### Calculated mean nearest-neighbour distance and surface energy of films with (0001) faces that contain nickel

Each of the 10 films with (0001) faces that contain nickel below appears with its mean nearest-neighbour distance and surface energy, computed with SevenNet-0 in SevenNet.

| crystal | crystal structure | film | mean nearest-neighbour distance (Å) | surface energy (J/m²) |
|---|---|---|---|---|
| Ni(0001) | hcp | 14.3 Å | 2.4769 | 1.67 |
| MnFe2Ni9(0001) | P-3m1 | 6.1 Å | 2.4718 | 1.74 |
| Fe2Ni9Pt(0001) | P-3m1 | 18.6 Å | 2.4766 | 1.90 |
| Ni3Sn(0001) | P6_3/mmc | 6.3 Å | 2.5251 | 1.22 |
| CoNi2(0001) | CdI2 type | 6.0 Å | 2.4624 | 1.60 |
| Co2Ni(0001) | CdI2 type | 12.0 Å | 2.4845 | 1.85 |
| Ga3Ni2(0001) | P-3m1 | 9.8 Å | 2.4579 | 1.06 |
| Ni2O3(0001) | R-3c | 4.4 Å | 1.8585 | 0.73 |
| In3Ni2(0001) | P-3m1 | 10.6 Å | 2.6490 | 0.61 |
| HfNi3(0001) | P6_3/mmc | 8.6 Å | 2.5139 | 1.73 |

At 1.90 J/m², the surface energy of Fe2Ni9Pt(0001) is the highest in the table, while In3Ni2(0001) has the lowest, 0.61 J/m². The mean nearest-neighbour distance and the surface energy show no clear relation in this table. A close match in mean nearest-neighbour distance does not mean a close match in surface energy: MnFe2Ni9(0001) and Ga3Ni2(0001) have 2.4718 Å and 2.4579 Å, but 1.74 J/m² and 1.06 J/m².